This report covers 16 crystals of four elements. Their density and maximum zone-centre phonon frequency without LO shift were obtained from MACE-MPA-0+D3(BJ) calculations carried out with MACE. We list the mean atomic mass as well, but it is fixed by the formula and not computed in these runs.

```
crystal	structure	density (g/cm³)	max. phonon at Γ, no LO shift (cm⁻¹)	mean atomic mass (u)
BaCaZr2O6	I-42m	5.33	761.84	46
ScNbSi2O8	I-4m2	4.18	995.92	27
MgZnCdTe3	P3m1	5.02	261.99	97
BaSc2SnO6	R32	5.35	720.15	44
TiPbSO2	P4/mmm	6.97	358.82	64
Mg4HfSiO8	F-43m	4.85	806.95	31
La2YAlO6	P3m1	5.95	641.73	49
In2CdSnO6	P-3m1	6.86	571.06	56
LiBiBr2Cl2	Cmmm	4.39	256.84	74
WSiGe2O8	P3m1	3.05	1087.49	40
MgScGaO4	Imma	4.26	637.82	29
ZrTiPb2O6	Fm-3m	8.04	803.37	65
LiInSn2O6	Pmm2	5.42	696.51	46
GaIn3Se2S2	R3m	4.88	285.58	80
Cs2Pt3Se2S2	Fmm2	7.44	309.67	119
GaIn7As2P6	Pm	4.86	343.43	76
```

In the maximum zone-centre phonon frequency without LO shift column the two ends are WSiGe2O8 and LiBiBr2Cl2: WSiGe2O8 has the highest maximum zone-centre phonon frequency without LO shift with 1087.49 cm⁻¹, and LiBiBr2Cl2 the lowest maximum zone-centre phonon frequency without LO shift with 256.84 cm⁻¹. There is a tendency in the table: a higher maximum zone-centre phonon frequency without LO shift mostly comes with a lower mean atomic mass. Compare ZrTiPb2O6 with MgScGaO4. Although ZrTiPb2O6 has a higher maximum zone-centre phonon frequency without LO shift (803.37 cm⁻¹ versus 637.82 cm⁻¹), its mean atomic mass is higher (65 u versus 29 u). The mean maximum zone-centre phonon frequency without LO shift is 963.45 cm⁻¹ among the 3 crystals that contain silicon and 511.45 cm⁻¹ among the rest.